Point defects in crystals that contain tellurium compared by maximum shift of a host atom, outward shift of the neighbours and defect formation energy

Here are 12 point defects in crystals that contain tellurium with their maximum shift of a host atom, outward shift of the neighbours and defect formation energy. The values come from rVV10 calculations run in the unnamed plane-wave code.

```
crystal      crystal structure                                             defect  max. shift of a host atom (Å)  mean outward shift of neighbours (Å)  defect formation energy (eV)
Zr2HfNbTe8                C2/m                Te-on-Zr antisite, cell of 24 atoms                           0.14                                  0.08                           3.6
ScGe2SbTe5                P3m1  Sb-on-Ge antisite (site 2 of 2), cell of 36 atoms                           0.12                                  0.07                           0.8
CrSiTe3                    R-3                Si-on-Te antisite, cell of 30 atoms                           0.24                                 −0.06                           1.9
Ga4TeSe3                  P3m1                Ga-on-Te antisite, cell of 32 atoms                           0.26                                 −0.22                           1.8
HfTiGe2Te8                  Cm         Te vacancy (site 1 of 8), cell of 35 atoms                           1.66                                 −0.49                           1.7
NbWTe2Se2                P-6m2                       Se vacancy, cell of 23 atoms                           0.06                                 −0.05                           3.5
GeBi2Te4                   R3m         Bi vacancy (site 1 of 2), cell of 27 atoms                           0.33                                 −0.05                           1.8
TaMoTeSe3                 P3m1         Se vacancy (site 2 of 3), cell of 23 atoms                           0.04                                 −0.04                           3.1
ZrMoTe4                 P2_1/m                       Zr vacancy, cell of 23 atoms                           0.47                                 −0.08                           3.8
GeSb2Te2Se2                R3m        Te vacancy (next to 3 Sb), cell of 27 atoms                           0.39                                 −0.18                           1.5
Ge4SnTe4S                   Cm  Sn-on-Ge antisite (site 4 of 4), cell of 30 atoms                           0.11                                  0.11                          −0.3
WMoTe4                   P-6m2         Te vacancy (next to 3 W), cell of 23 atoms                           0.28                                 −0.23                           2.7
```

At the top end for outward shift of the neighbours is the Sn-on-Ge antisite in Ge4SnTe4S with 0.11 Å. At the bottom is the Te vacancy in HfTiGe2Te8 with −0.49 Å. Broadly, the crystals with a larger outward shift of the neighbours are the ones with a smaller maximum shift of a host atom, though there are exceptions. The Te-on-Zr antisite in Zr2HfNbTe8 doesn't fit that tendency. Its outward shift of the neighbours is larger than that of the Se vacancy in NbWTe2Se2 (0.08 Å against −0.05 Å), yet its maximum shift of a host atom is larger (0.14 Å against 0.06 Å). Likewise for the Zr vacancy in ZrMoTe4 and the Te vacancy in WMoTe4, the outward shift of the neighbours is larger for the Zr vacancy in ZrMoTe4 (−0.08 Å, compared with −0.23 Å for the Te vacancy in WMoTe4), and still the maximum shift of a host atom of the Zr vacancy in ZrMoTe4 is larger (0.47 Å, compared with 0.28 Å).

The defects are neutral, and their energies refer to atoms exchanged with the pure elements.